Table of defect formation energy, gap between filled and empty levels and maximum shift of a host atom for point defects in crystals that contain oxygen

Listed below are 9 point defects in crystals that contain oxygen. For each, the defect formation energy, gap between filled and empty levels and maximum shift of a host atom were calculated with vdW-DF-cx, using SIESTA 5.4.2.

```
crystal	crystal structure	defect	defect formation energy (eV)	gap between filled and empty levels (eV)	max. shift of a host atom (Å)
Sn3PbO8	Cmmm	Sn vacancy (site 1 of 2), cell of 23 atoms	11.567	0.00	0.061
NiO	P4_2/mmc	O vacancy, cell of 31 atoms	3.596	0.00	0.147
MgZn2O3	I-4m2	Zn vacancy, cell of 29 atoms	6.380	0.00	0.194
Ba2TiPbO6	Fm-3m	Pb-on-Ba antisite, cell of 30 atoms	4.712	1.14	0.199
NiSnCl2O2	Pmm2	Cl vacancy (next to 2 Ni), cell of 23 atoms	2.764	0.00	0.212
LiCu3O2	R-3m	Li vacancy, cell of 23 atoms	2.813	0.00	0.217
Li8PbO6	R-3	Li interstitial, cell of 31 atoms	-0.443	0.00	0.316
ZrTi2Pb3O9	Pm	Pb vacancy (8-fold site), cell of 29 atoms	4.563	0.47	0.573
KCaCO3F	P-6m2	Ca interstitial, cell of 29 atoms	0.831	1.84	2.807
```

- The largest value of the maximum shift of a host atom is 2.807 Å, for the Ca interstitial in KCaCO3F. The smallest is 0.061 Å, for the Sn vacancy in Sn3PbO8.
- A higher defect formation energy tends to go with a smaller maximum shift of a host atom. The rule does not hold for every pair.
- The Pb vacancy in ZrTi2Pb3O9 and the Cl vacancy in NiSnCl2O2 form an exception. The defect formation energy of the Pb vacancy in ZrTi2Pb3O9 is 4.563 eV, against 2.764 eV for the Cl vacancy in NiSnCl2O2. The maximum shift of a host atom of the Pb vacancy in ZrTi2Pb3O9 is 0.573 Å, which is larger than the 0.212 Å of the Cl vacancy in NiSnCl2O2.

Only neutral defects are considered. Their energies assume exchange of atoms with the pure elements.